Below are the density, mean nearest-neighbour distance and formation energy of 13 crystals that contain beryllium. The values come from PBE calculations done in Quantum ESPRESSO, not from measurement. The mean atomic mass is not a result of the calculations. It follows directly from the formula.

<table>
<tr><th>crystal</th><th>structure</th><th>density (g/cm³)</th><th>mean nearest-neighbour distance (Å)</th><th>mean atomic mass (u)</th><th>formation energy (eV/atom)</th></tr>
<tr><td>TiBe2GeO6</td><td>R3</td><td>3.915</td><td>1.661</td><td>23.45</td><td>-2.2598</td></tr>
<tr><td>Be4TeO7</td><td>F-43m</td><td>4.080</td><td>1.664</td><td>22.97</td><td>-2.1122</td></tr>
<tr><td>ZnBe5O6</td><td>P31m</td><td>3.676</td><td>1.680</td><td>17.20</td><td>-2.4818</td></tr>
<tr><td>ZnBeO2</td><td>P3m1</td><td>4.626</td><td>1.732</td><td>26.60</td><td>-1.9157</td></tr>
<tr><td>ZnBeO2</td><td>Cm</td><td>4.729</td><td>1.743</td><td>26.60</td><td>-2.0319</td></tr>
<tr><td>ZnBeO2</td><td>I-42d</td><td>4.764</td><td>1.754</td><td>26.60</td><td>-2.0338</td></tr>
<tr><td>Mg3BeO4</td><td>Cm</td><td>2.796</td><td>1.822</td><td>18.24</td><td>-2.5493</td></tr>
<tr><td>Li2Be2TeC</td><td>P4mm</td><td>3.618</td><td>2.136</td><td>28.59</td><td>-0.0853</td></tr>
<tr><td>Be3BiP</td><td>Pmm2</td><td>5.386</td><td>2.278</td><td>53.40</td><td>0.2028</td></tr>
<tr><td>Zn4BeS5</td><td>I-4m2</td><td>3.785</td><td>2.292</td><td>43.08</td><td>-0.8427</td></tr>
<tr><td>LaYBe3As4</td><td>P-6m2</td><td>4.411</td><td>2.371</td><td>61.62</td><td>-0.5350</td></tr>
<tr><td>Zn4BeSe5</td><td>I-4m2</td><td>4.980</td><td>2.418</td><td>66.54</td><td>-0.7029</td></tr>
<tr><td>BeCd2HgSe4</td><td>Pm</td><td>5.907</td><td>2.467</td><td>93.79</td><td>-0.5077</td></tr>
</table>

BeCd2HgSe4 has the highest density in the table, 5.907 g/cm³, and Mg3BeO4 the lowest, 2.796 g/cm³. The density and the mean atomic mass broadly follow each other in this table: where one is higher, the other is mostly higher. Against the tendency, the mean atomic mass of Be4TeO7 is lower than that of Li2Be2TeC (22.97 u against 28.59 u), even though Be4TeO7 has the higher density (4.080 g/cm³ against 3.618 g/cm³). Li2Be2TeC ends up less dense than Be4TeO7 despite its heavier atoms. Each atom of Li2Be2TeC occupies 13.1 Å³, against 9.3 Å³ for Be4TeO7, and because density is mean atomic mass over volume per atom, that difference in volume decides the comparison.